Formation energy, lattice parameter c, density and mean nearest-neighbour distance across crystals of the NiAs type

Values for formation energy, lattice parameter c, density and mean nearest-neighbour distance of 15 crystals of the NiAs type come from PET-OMat-S calculations run in UPET.

```
crystal  formation energy (eV/atom)  c (Å)  density (g/cm³)  mean nearest-neighbour distance (Å)
BAs                            1.03   5.47             5.62                                2.332
SiGe                           0.39   5.61             4.54                                2.650
GeSn                           0.19   7.02             6.26                                2.940
GaN                            0.09   5.12             6.94                                2.156
NbTe                          −0.02   5.40             7.59                                2.825
PtTe                          −0.22   5.65            12.05                                2.831
FeS                           −0.25   5.13             5.97                                2.305
RhB                           −0.37   4.15             9.22                                2.142
TaAs                          −0.41   7.09            12.12                                2.636
ZrSi                          −0.50   6.80             4.77                                2.756
ZrTe                          −0.83   7.98             7.55                                2.936
VP                            −0.84   6.28             5.13                                2.391
VS                            −0.88   6.10             5.16                                2.386
ZrAs                          −1.11   6.79             6.58                                2.763
ZrS                           −1.61   7.24             5.78                                2.653
```

At 7.98 Å, the lattice parameter c of ZrTe is the largest here. The lattice parameter c of RhB, 4.15 Å, is the smallest. Where the mean nearest-neighbour distance is larger, the lattice parameter c is mostly larger as well. PtTe and TaAs go against this: PtTe has the larger mean nearest-neighbour distance (2.831 Å vs 2.636 Å), yet its lattice parameter c is smaller (5.65 Å vs 7.09 Å). SiGe and ZrS have nearly the same mean nearest-neighbour distance (2.650 Å, 2.653 Å) but clearly different lattice parameter c: 5.61 Å vs 7.24 Å. Mean lattice parameter c: 7.20 Å for the 4 crystals that contain zirconium, 5.73 Å for the others.